**Values of electron affinity and ionisation energy for films that contain carbon**

For 17 films that contain carbon, the table gives the electron affinity and ionisation energy, all calculated in SIESTA at the PBE level. For the structures, we relied on a prior relaxation with PBEsol.

```
crystal           crystal structure             film  electron affinity (eV)  ionisation energy (eV)
Si3Ge2C(100)                   Imm2            9.0 Å                     4.7                     4.7
Si3C(11-20)                    P3m1            6.7 Å                     4.4                     4.6
Al4C3(11-20)                   R-3m            5.0 Å                     4.3                     4.5
CdSiTeC(11-20)                 P3m1            5.8 Å                     4.3                     4.4
Si5Ge4C(100)                   Imm2            3.7 Å                     4.2                     4.9
Si2GeSnC2(11-20)               P3m1            7.0 Å                     4.2                     4.3
VSiC2(11-20)                   P3m1            7.8 Å                     4.1                     4.2
Ge2Sn3C(11-20)                 P3m1            8.1 Å                     4.1                     4.2
Ge3C(11-20)                     R3m            3.6 Å                     4.0                     4.5
GeSn2C(11-20)                   R3m            5.9 Å                     4.0                     4.2
Si2GeC(010)                      Cm            3.5 Å                     3.9                     4.8
Si5C(100)                     I-4m2  7.1 Å, H-capped                     3.9                     4.1
TiSiC2(11-20)                   R3m            4.8 Å                     3.8                     3.9
BaP2C(10-10)                   R-3m            6.0 Å                     3.2                     3.3
Al6SeC3S2(10-10)               P31m           10.4 Å                     3.1                     4.6
Li4PC2N3(110)                  Amm2            6.0 Å                     1.6                     4.7
CsCNO(100)                     Pnma            7.8 Å                     0.7                     5.5
```

Sorting by ionisation energy doesn't bring the electron affinity into any clear order here. At 5.5 eV, the ionisation energy of CsCNO(100) is the highest ionisation energy here. The lowest ionisation energy is that of BaP2C(10-10), at 3.3 eV.